Density, density of states near the Fermi level, volume per atom and formation energy for crystals that contain lanthanum

The density, density of states near the Fermi level, volume per atom and formation energy given here for 14 crystals that contain lanthanum come from PBEsol calculations in Quantum ESPRESSO.

| crystal | structure | density (g/cm³) | DOS within 0.2 eV of the Fermi level (states/eV per atom) | volume per atom (Å³) | formation energy (eV/atom) |
|---|---|---|---|---|---|
| Ca2LaSiP | P4mm | 2.937 | 0.2 | 31.454 | -0.355 |
| BaLi4La | F-43m | 2.939 | 1.1 | 28.622 | 0.115 |
| KLaNb2O6 | I-42m | 5.965 | 0.3 | 12.799 | -2.828 |
| LaNi2PbS6 | Fm-3m | 6.006 | 0.7 | 18.133 | -0.623 |
| LiLaPbP2 | Pmmm | 6.483 | 0.3 | 21.258 | -0.752 |
| La2VAlO6 | P4/mmm | 6.727 | 0.2 | 11.150 | -3.192 |
| LaZn | CsCl type | 6.757 | 1.0 | 25.101 | -0.279 |
| La2VCuO6 | P4/mmm | 7.030 | 0.4 | 11.535 | -2.620 |
| La2CrNiO6 | R-3 | 7.082 | 0.6 | 11.360 | -2.557 |
| CsLaNi4As4 | C2/m | 7.096 | 0.7 | 18.869 | -0.525 |
| LaCoAsO | P4/nmm | 7.194 | 0.3 | 16.662 | -1.903 |
| La6AlPb | P4/mmm | 7.379 | 1.4 | 30.030 | -0.307 |
| LaNiPtSi2 | I4mm | 8.749 | 0.4 | 17.038 | -0.907 |
| LaIr3B2 | P6/mmm | 14.947 | 0.4 | 13.650 | -0.647 |

The largest volume per atom belongs to Ca2LaSiP (31.454 Å³), the smallest volume per atom to La2VAlO6 (11.150 Å³). A higher formation energy tends to go with a larger volume per atom. Against this, BaLi4La has a higher formation energy than Ca2LaSiP (0.115 eV/atom against -0.355 eV/atom) but a smaller volume per atom (28.622 Å³ against 31.454 Å³).

Such calculations leave open whether all of these crystals can be made, and some have never existed beyond paper.